## Crystals that contain antimony: density of states near the Fermi level and Fermi velocity

I calculated the density of states near the Fermi level and Fermi velocity of 6 crystals that contain antimony with LDA in CP2K, and the results are in the table below. The crystal structures were relaxed beforehand with a different method, PBE.

```
crystal   structure  DOS within 0.2 eV of the Fermi level (states/eV per atom)  mean Fermi velocity (×10⁵ m/s)
Cu2BiSb       P-6m2                                                      0.419                           8.185
Mn2BiSb       P-6m2                                                      0.520                           4.957
CrSb      NiAs type                                                      0.546                           4.684
AlBSbAs         R3m                                                      0.195                           3.976
TiMnSbAs       P3m1                                                      0.689                           3.316
Cr2SbP        P-6m2                                                      0.792                           2.716
```

Cu2BiSb has the highest Fermi velocity in the table, 8.185 ×10⁵ m/s, and Cr2SbP the lowest, 2.716 ×10⁵ m/s. There is a general tendency for the Fermi velocity to fall as the density of states near the Fermi level rises, though not in every case. This does not hold for Mn2BiSb and AlBSbAs. Although Mn2BiSb has a higher density of states near the Fermi level, 0.520 states/eV per atom against 0.195 states/eV per atom, its Fermi velocity of 4.957 ×10⁵ m/s is higher than the 3.976 ×10⁵ m/s of AlBSbAs.